### Computed ionisation energy and electron affinity across films that contain nitrogen

The table below lists the ionisation energy and electron affinity of 14 films that contain nitrogen, all calculated with revTPSS in VASP 6.6.1. Before these calculations, all structures were relaxed with PBE.

| crystal | crystal structure | film | ionisation energy (eV) | electron affinity (eV) |
|---|---|---|---|---|
| CaMg2BiN(11-20) | – | 10 Å, N at the surface | 2.547 | 2.50 |
| YScN2(110) | – | 10 Å, Y at the surface | 3.105 | 2.97 |
| YSc4N5(010) | Immm | 9.2 Å | 3.345 | 3.23 |
| Li2SnN2(10-11) | P-3m1 | 5.1 Å | 3.751 | 2.63 |
| YSc2In2N5(110) | I4mm | 7.0 Å | 3.814 | 3.37 |
| Sc2GaN3(10-10) | P-3m1 | 10.9 Å | 4.266 | 3.18 |
| YSc2AlN4(110) | – | 10 Å, Al at the surface | 4.606 | 4.17 |
| YSc2GaN4(110) | – | 10 Å, Ga at the surface | 4.714 | 4.42 |
| Al3In2N5(11-20) | – | 8 Å, In at the surface | 4.831 | 3.92 |
| MgSnN2(11-20) | P3m1 | 8.6 Å | 5.049 | 4.78 |
| InN(110) | zinc blende | 5.4 Å | 5.157 | 4.49 |
| AlN(11-20) | – | 8 Å, Al at the surface | 5.647 | 2.85 |
| Ge3N4(0001) | P6_3/m | 7.8 Å | 5.967 | 5.13 |
| BN(110) | zinc blende | 6.4 Å | 6.559 | 4.28 |

On the whole, the electron affinity and the ionisation energy go up together: a larger electron affinity tends to come with a higher ionisation energy. YSc2AlN4(110) and AlN(11-20) do not follow this. The electron affinity of YSc2AlN4(110) is larger (4.17 eV versus 2.85 eV), but its ionisation energy of 4.606 eV is lower than the 5.647 eV of AlN(11-20).